### Calculated density, volume per atom and density of states near the Fermi level of crystals of space group Immm that contain silicon

This page gives calculated density, volume per atom and density of states near the Fermi level for 9 crystals of space group Immm that contain silicon. The calculations were done in GPAW at the PBEsol level. The mean atomic mass is not a calculated result. It follows directly from the formula.

| crystal | density (g/cm³) | volume per atom (Å³) | mean atomic mass (u) | DOS within 0.2 eV of the Fermi level (states/eV per atom) |
|---|---|---|---|---|
| CoNi2Si6 | 4.97 | 12.80 | 38 | 0.15 |
| Co2PdSi6 | 5.35 | 13.55 | 44 | 0.30 |
| Ni2RuSi6 | 5.25 | 13.61 | 43 | 0.24 |
| CoPd2Si6 | 5.56 | 14.62 | 49 | 0.20 |
| CoPt2Si6 | 7.72 | 14.75 | 69 | 0.17 |
| Al3Si2 | 2.98 | 15.29 | 27 | 0.42 |
| LiSi | 1.59 | 18.24 | 18 | 0.19 |
| Ba2Hf2SiCl5 | 5.51 | 25.23 | 84 | 0.25 |
| Ba3Al2Si2 | 4.07 | 30.42 | 75 | 0.53 |

The density ranges from 1.59 g/cm³ for LiSi up to 7.72 g/cm³ for CoPt2Si6. On the whole, the density and the mean atomic mass go up together: a higher density tends to come with a higher mean atomic mass. Co2PdSi6 and Ba3Al2Si2 go the other way. Although the density of Co2PdSi6 (5.35 g/cm³) is higher than that of Ba3Al2Si2 (4.07 g/cm³), the mean atomic mass of Co2PdSi6 (44 u) is lower than that of Ba3Al2Si2 (75 u). Although the atoms in Ba3Al2Si2 are heavier than those in Co2PdSi6, Ba3Al2Si2 is less dense because each atom takes up more space: 30.42 Å³ compared with 13.55 Å³. Replacing one element by the next one down its group raises the density each time (CoNi2Si6 4.97 g/cm³, CoPd2Si6 5.56 g/cm³, CoPt2Si6 7.72 g/cm³).